The table below lists the formation energy and band gap of 19 crystals that contain chlorine, calculated with rev-vdW-DF2 in Quantum ESPRESSO 7.5. The mean atomic mass column is taken from the formula rather than from the calculations.

| crystal | formation energy (eV/atom) | band gap (eV) | mean atomic mass (u) |
|---|---|---|---|
| PN2Cl (P3m1) | 0.66 | 0.000 | 23.61 |
| AuBNCl (P3m1) | 0.64 | 0.000 | 64.31 |
| CuBiNCl (R3m) | 0.13 | 0.316 | 80.50 |
| Sb2PCl (P3m1) | -0.14 | 0.000 | 77.49 |
| CdPbPCl (P3m1) | -0.22 | 0.000 | 96.51 |
| Ge2NCl (Pmn2_1) | -0.25 | 0.873 | 48.68 |
| GeSnPCl (Pmn2_1) | -0.35 | 0.923 | 64.44 |
| Ta4WN4Cl4 (P3m1) | -0.55 | 0.000 | 85.04 |
| PCl5 (P4/nmm) | -0.68 | 0.987 | 34.70 |
| ScAuAsCl (P3m1) | -0.72 | 0.000 | 88.07 |
| Sn2SbS2Cl3 (Cmc2_1) | -0.77 | 0.825 | 66.21 |
| BaPbC2S2N2Cl2 (Pm) | -0.82 | 2.802 | 53.16 |
| In2BrCl (Amm2) | -0.92 | 1.132 | 86.25 |
| PbICl (Pnma) | -1.13 | 2.671 | 123.18 |
| SnPbCl4 (P2/m) | -1.20 | 2.171 | 77.95 |
| ZrHfBr5Cl (Cm) | -1.67 | 0.000 | 88.09 |
| SrPbCl4 (P4/nmm) | -1.86 | 3.188 | 72.77 |
| ScAlCl6 (R3) | -2.01 | 3.655 | 35.58 |
| Ca3SnCl8 (P3m1) | -2.23 | 2.500 | 43.55 |

The mean band gap is 2.166 eV among the 5 crystals that contain lead and 0.801 eV among the rest. Sorting the table by formation energy shows the band gap generally decreasing, with some exceptions. For GeSnPCl and ZrHfBr5Cl the pattern is reversed: GeSnPCl has the higher formation energy (-0.35 eV/atom vs -1.67 eV/atom) but the larger band gap (0.923 eV vs 0.000 eV).